# Table of density and mean nearest-neighbour distance for crystals that contain aluminium

For 10 crystals that contain aluminium, we calculated the density and mean nearest-neighbour distance with SevenNet-l3i5, using SevenNet 0.13.0. The results are collected in the table below. We include the mean atomic mass for reference. It is obtained from the formula, not computed.

```
crystal    structure  density (g/cm³)  mean nearest-neighbour distance (Å)  mean atomic mass (u)
TiAl3           Imm2            3.287                               2.7675                    32
ScAl3B2N6       P3m1            3.287                               1.7539                    19
Al3InN4         P3m1            4.395                               1.9264                    31
AlIn2As2P         Cm            4.567                               2.4887                    73
Al3Ga2Sb5         C2            4.592                               2.6823                    83
Al2Mo       I4_1/amd            5.425                               2.6383                    50
NdAl2Ni         Cmcm            5.534                               2.5774                    64
AlGaBi2          R3m            6.343                               2.7940                   129
AlAg           P2_13            6.620                               2.6930                    67
Hf8AlGa3        P422           11.537                               2.7869                   139
```

The 3 crystals that contain gallium have a mean density of 7.491 g/cm³, compared with 4.731 g/cm³ for the rest. Crystals with a higher mean atomic mass mostly show a higher density too, although not every pair need follow this. One exception is given by AlIn2As2P and Al2Mo: the mean atomic mass is higher for AlIn2As2P (73 u) than for Al2Mo (50 u), while the density is lower for AlIn2As2P (4.567 g/cm³) than for Al2Mo (5.425 g/cm³). Since density is the mean atomic mass divided by the volume per atom, the more spacious packing of AlIn2As2P (26.510 Å³, against 15.297 Å³ for Al2Mo) explains why it is less dense despite its heavier atoms. Al3Ga2Sb5 and NdAl2Ni form a further exception. At 83 u, Al3Ga2Sb5 has a higher mean atomic mass than NdAl2Ni, which reaches 64 u. Its density, however, is lower than that of NdAl2Ni, with 4.592 g/cm³ against 5.534 g/cm³. What makes Al3Ga2Sb5 less dense than NdAl2Ni, even with its heavier atoms, is the space each atom takes up: 29.987 Å³, against 19.271 Å³.